Calculated density and maximum zone-centre phonon frequency without LO shift of crystals that contain tungsten

Here we compare 9 crystals that contain tungsten in terms of their density and maximum zone-centre phonon frequency without LO shift. The values were computed with PET-OMat-S, using UPET.

| crystal | density (g/cm³) | max. phonon at Γ, no LO shift (cm⁻¹) |
|---|---|---|
| Re2W (Fmmm) | 19.87 | 186.14 |
| PdPtW6 (P4/mmm) | 18.39 | 191.74 |
| HfAlW (P-6m2) | 12.04 | 217.36 |
| Al3W (I4/mmm) | 7.24 | 370.52 |
| W3MoSi7Ge (Pm) | 9.15 | 414.65 |
| W3C (Pnma) | 17.74 | 604.93 |
| TiRu2WN2 (P4mm) | 10.60 | 636.25 |
| Nb4WCN4 (R3m) | 9.38 | 667.42 |
| HfWO5 (Pmn2_1) | 7.19 | 920.89 |

The maximum zone-centre phonon frequency without LO shift spans a range from 186.14 cm⁻¹ for Re2W to 920.89 cm⁻¹ for HfWO5. On the whole, the density is lower in crystals whose maximum zone-centre phonon frequency without LO shift is higher, although not in every case. Compare TiRu2WN2 with Al3W. Although TiRu2WN2 has the higher maximum zone-centre phonon frequency without LO shift (636.25 cm⁻¹ versus 370.52 cm⁻¹), its density of 10.60 g/cm³ is higher than that of Al3W, which is 7.24 g/cm³.